Calculated formation energy, mean nearest-neighbour distance and density in crystals of space group P3m1

Calculated formation energy, mean nearest-neighbour distance and density are given here for 17 crystals of space group P3m1. The method is PBEsol, and the program is VASP 6.6.1. Unlike the other columns, the mean atomic mass follows directly from the formula.

| crystal | formation energy (eV/atom) | mean atomic mass (u) | mean nearest-neighbour distance (Å) | density (g/cm³) |
|---|---|---|---|---|
| Lu3ScOs8 | -0.348 | 174.3 | 2.7140 | 17.185 |
| Pt5Ru2Si2Ge2 | -0.321 | 125.4 | 2.4812 | 13.581 |
| Co3Ni4Ge4 | -0.256 | 63.8 | 2.3377 | 8.922 |
| Hg4TeSe3 | -0.169 | 145.9 | 2.6818 | 7.965 |
| La3LuO6 | -3.499 | 68.8 | 2.3383 | 7.558 |
| LaY2ScO6 | -3.528 | 45.8 | 2.2428 | 5.707 |
| YSc3In4N8 | -0.875 | 49.7 | 2.1281 | 5.446 |
| Cu4SiGeO8 | -1.166 | 34.5 | 1.8087 | 5.441 |
| AlGaBSb3 | 0.206 | 78.8 | 2.4660 | 5.190 |
| MnZnSe2 | -0.426 | 69.6 | 2.4651 | 4.909 |
| Si2SnC3 | 0.217 | 35.2 | 1.9162 | 4.811 |
| GaBAsP | 0.030 | 46.6 | 2.1553 | 4.648 |
| GaAlAs2 | -0.363 | 61.6 | 2.4530 | 4.488 |
| ZrSi5Ge6 | 0.122 | 55.6 | 2.4157 | 4.145 |
| ScB3N4 | -0.903 | 16.7 | 1.6193 | 3.660 |
| Si3Ge | 0.015 | 39.2 | 2.3668 | 3.159 |
| AlB2P3 | -0.234 | 23.6 | 2.0503 | 2.767 |

The density and the mean atomic mass tend to rise together in this table. The tendency fails for Cu4SiGeO8 and ZrSi5Ge6. The density is 5.441 g/cm³ for Cu4SiGeO8 and 4.145 g/cm³ for ZrSi5Ge6. The mean atomic mass is 34.5 u for Cu4SiGeO8 and 55.6 u for ZrSi5Ge6, so that of Cu4SiGeO8 is lower. ZrSi5Ge6 is less dense than Cu4SiGeO8 despite its heavier atoms. The reason is the volume per atom. It is 22.28 Å³ for ZrSi5Ge6 and 10.53 Å³ for Cu4SiGeO8. Density equals the mean atomic mass divided by this volume. At 17.185 g/cm³, Lu3ScOs8 has the highest density in the table. At the other end stands AlB2P3, with 2.767 g/cm³.